Here 11 crystals that contain phosphorus are compared by their density of states near the Fermi level and volume per atom, each value calculated with r2SCAN as implemented in VASP 6.6.1.

```
crystal,structure,DOS within 0.2 eV of the Fermi level (states/eV per atom),volume per atom (Å³)
In2PTe,Imma,0.22,27.916
Zn3InAs2P,P-6m2,0.38,20.767
Mg3Ag2P2Te,P4/mmm,0.40,19.903
Zn3GaAs2P,P-6m2,0.49,19.893
BaRh2P2,I4/mmm,0.67,19.823
Be2PbP2,P-3m1,0.13,17.135
AlP,NiAs type,0.12,15.927
LuCoCuP2,I-4m2,0.29,13.693
Ta2NbPN2,Pm,0.21,13.374
CoP,NiAs type,0.51,11.713
BP,rock salt,0.35,10.055
```

No clear connection between volume per atom and density of states near the Fermi level can be read from these values. Of all entries, BaRh2P2 shows the highest density of states near the Fermi level (0.67 states/eV per atom), while AlP shows the lowest (0.12 states/eV per atom).